## On the volume per atom and electronic permittivity of crystals with the zinc-blende structure

This table collects calculated values of volume per atom and electronic permittivity for 7 crystals with the zinc-blende structure. The calculations used r2SCAN+D4 as implemented in the unnamed plane-wave code.

```
crystal  volume per atom (Å³)  electronic relative permittivity
CdS                     25.10                               5.5
AlAs                    22.66                               8.2
AlN                     10.35                               4.2
GaN                     11.26                               5.5
ZnS                     19.36                               5.4
BeS                     14.28                               5.0
MgSe                    26.04                               4.2
```

In these data, the electronic permittivity and the volume per atom appear unrelated. GaN and ZnS have nearly the same electronic permittivity, 5.5 and 5.4. Their volumes per atom differ clearly, at 11.26 Å³ and 19.36 Å³.